Table of minimum optical phonon frequency, maximum zone-centre phonon frequency without LO shift, mean nearest-neighbour distance and density for crystals that contain niobium

In the table, 7 crystals that contain niobium are given with their minimum optical phonon frequency, maximum zone-centre phonon frequency without LO shift, mean nearest-neighbour distance and density, which were obtained from PET-OMat-S calculations in UPET.

| crystal | structure | min. optical phonon at Γ (cm⁻¹) | max. phonon at Γ, no LO shift (cm⁻¹) | mean nearest-neighbour distance (Å) | density (g/cm³) |
|---|---|---|---|---|---|
| TaNbW2 | F-43m | 151 | 223.9 | 2.809 | 15.6 |
| Nb2VSn | Ama2 | 83 | 225.0 | 2.648 | 8.3 |
| ZrNb3Si4 | Pmmm | -91 | 389.0 | 2.624 | 6.0 |
| ZrNbNi2 | Pm | 135 | 237.5 | 2.599 | 8.0 |
| TiNbWN3 | Imm2 | -136 | 601.2 | 2.122 | 9.8 |
| Li2TaNbO6 | P4/m | -197 | 865.4 | 2.069 | 5.4 |
| Ta2NbSbO10 | Cm | -33 | 939.7 | 1.941 | 6.2 |

Among the listed crystals, the minimum optical phonon frequency is highest for TaNbW2, at 151 cm⁻¹, and lowest for Li2TaNbO6, at -197 cm⁻¹. When the crystals are compared by maximum zone-centre phonon frequency without LO shift, those with the higher values are mostly found to have a lower minimum optical phonon frequency. An exception is found for Ta2NbSbO10 and TiNbWN3: the maximum zone-centre phonon frequency without LO shift of Ta2NbSbO10 is higher (939.7 cm⁻¹ against 601.2 cm⁻¹), yet its minimum optical phonon frequency is higher (-33 cm⁻¹ against -136 cm⁻¹). The phonon frequencies are tabulated with imaginary ones written as negative. Any negative value thus shows that this form of the structure is not stable. Calculations of this kind do not show whether all of these crystals can be made. Some of them exist only on paper.